**Crystals of space group F-43m: density of states near the Fermi level and lattice parameter a**

Below, 6 crystals of space group F-43m are listed together with their density of states near the Fermi level and lattice parameter a. All values were obtained from calculations with RPBE in GPAW.

```
crystal   DOS within 0.2 eV of the Fermi level (states/eV per atom)   a (Å)
TiCoNiMo                                                       1.36  5.9763
TiAlCoMo                                                       1.04  6.1953
Ni2AgSn                                                        0.66  6.2832
Co2AgSn                                                        1.32  6.3102
AgPd2Sn                                                        0.43  6.5806
AgAu2Sn                                                        0.28  6.8943
```

The density of states near the Fermi level ranges from 0.28 states/eV per atom for AgAu2Sn to 1.36 states/eV per atom for TiCoNiMo. As a rule, crystals whose density of states near the Fermi level is higher have a smaller lattice parameter a.

The tendency is not followed by Co2AgSn and TiAlCoMo. Although the density of states near the Fermi level of Co2AgSn is higher (1.32 states/eV per atom against 1.04 states/eV per atom), its lattice parameter a is larger than that of TiAlCoMo (6.3102 Å against 6.1953 Å). The mean density of states near the Fermi level is 1.24 states/eV per atom among the 3 crystals that contain cobalt and 0.46 states/eV per atom among the others.